**Data set: elastic constant C44 and density of crystals with the zinc-blende structure**

For 6 crystals with the zinc-blende structure, we report the elastic constant C44 and density as obtained from calculations with PBE+D4, run in VASP.

```
crystal  C44 (GPa)  density (g/cm³)
AlP           62.4            2.378
GaP           68.7            4.172
AlSb          37.8            4.239
InP           42.5            4.737
GaAs          55.4            5.287
GaSb          36.1            5.576
```

In general, the density runs against the elastic constant C44: where the elastic constant C44 is higher, the density is usually lower. Set against AlSb, GaAs breaks the pattern: with 55.4 GPa its elastic constant C44 is higher than the 37.8 GPa of AlSb, but with 5.287 g/cm³ its density is higher than the 4.239 g/cm³ of AlSb.

The density ranges from 2.378 g/cm³ for AlP up to 5.576 g/cm³ for GaSb. The 3 crystals that contain phosphorus have a mean density of 3.762 g/cm³, compared with 5.034 g/cm³ for the rest.